**Density, maximum atomic spin moment and volume per atom for a set of crystals that contain nitrogen**

The table lists the density, maximum atomic spin moment and volume per atom of 8 crystals that contain nitrogen, calculated with PBE in VASP 6.6.1. The mean atomic mass follows directly from each formula.

```
crystal	mean atomic mass (u)	density (g/cm³)	max. spin moment of an atom (μB)	volume per atom (Å³)
TaCrN2 (P-6)	65	10.490	1.56	10.3
Zr3CrN4 (R-3m)	48	7.040	2.14	11.3
MnSnN2 (C2/m)	50	7.033	4.28	11.9
Co5Pd3N2 (I4/mmm)	64	9.250	1.64	11.5
Mn2Co2N (Cmmm)	48	7.726	2.55	10.4
Zr3HfCr2N6 (P-3m1)	53	7.781	2.42	11.4
V3CdN (Pm-3m)	56	7.135	0.39	13.0
Cr3PtN (Pm-3m)	73	10.748	0.45	11.3
```

Of all entries, Cr3PtN has the highest density (10.748 g/cm³) and MnSnN2 the lowest (7.033 g/cm³). In most cases, the crystals with the higher density also have the higher mean atomic mass. One exception is Mn2Co2N. Its density is higher than that of MnSnN2, 7.726 g/cm³ against 7.033 g/cm³, but its mean atomic mass is lower, 48 u against 50 u. The lower density of MnSnN2 compared with Mn2Co2N comes from its volume per atom, 11.9 Å³ against 10.4 Å³. This more than offsets its heavier atoms.